For 12 point defects in crystals that contain niobium, the table reports the change in volume per atom and gap between filled and empty levels. These are calculated values: the unnamed code was used with r2SCAN+D3(BJ) throughout.

```
crystal    crystal structure                      defect  change in volume (%)  gap between filled and empty levels (eV)
HfNb3O6                  R-3  Zr-doped, cell of 40 atoms                 0.165                                     1.243
NbGaO4                  P2/c  Mo-doped, cell of 48 atoms                -0.078                                     0.609
LaYNb2O8                  C2  Ti-doped, cell of 24 atoms                -0.805                                     0.028
Ba3Nb2O8                R-3m  Ta-doped, cell of 26 atoms                 0.090                                     5.296
Ca2Nb2O7               Fd-3m  Bi-doped, cell of 44 atoms                 0.596                                     0.000
NaLiNb2O6                 R3   F-doped, cell of 40 atoms                 0.480                                     0.000
TaNbP2                  Imm2  Si-doped, cell of 36 atoms                 0.281                                     0.000
LiNbO3                   R3c                      25% Cu                 1.583                                     1.392
Mg3Nb6O11              P-3m1  Ta-doped, cell of 40 atoms                -0.001                                     0.430
NbI2O                     C2                      25% Ta                -0.520                                     1.007
NbS3                     P-1  Ti-doped, cell of 32 atoms                -0.888                                     0.000
K3Ta2NbO9             P4/mmm   F-doped, cell of 60 atoms                 0.475                                     0.000
```

There is no clear connection between the change in volume per atom and the gap between filled and empty levels among these crystals.